Mean nearest-neighbour distance and formation energy for a set of crystals of two elements

MACE-MPA-0 calculations performed in MACE provide the mean nearest-neighbour distance and formation energy of the 11 crystals of two elements collected here.

```
crystal             mean nearest-neighbour distance (Å)  formation energy (eV/atom)
Si9C (I-4m2)                                      2.251                       0.154
Ta2Se5 (Pmm2)                                     2.492                      -0.360
SiO2 (Pccn)                                       1.622                      -2.965
AgIr3 (Cu3Au type)                                2.760                       0.481
YGa2 (P6/mmm)                                     2.691                      -0.676
ZrPt (Cmcm)                                       2.764                      -1.078
CdPb3 (Cu3Au type)                                3.475                       0.033
RuP2 (Immm)                                       2.377                      -0.226
LiS (P6_3/mmc)                                    2.373                      -0.921
Si5C3 (R3m)                                       1.888                       0.202
TiNb (I4_1/amd)                                   2.836                       0.039
```

AgIr3 and SiO2 mark the two ends of the formation energy range, at 0.481 eV/atom and -2.965 eV/atom respectively. The mean nearest-neighbour distance shows no systematic dependence on the formation energy for these crystals.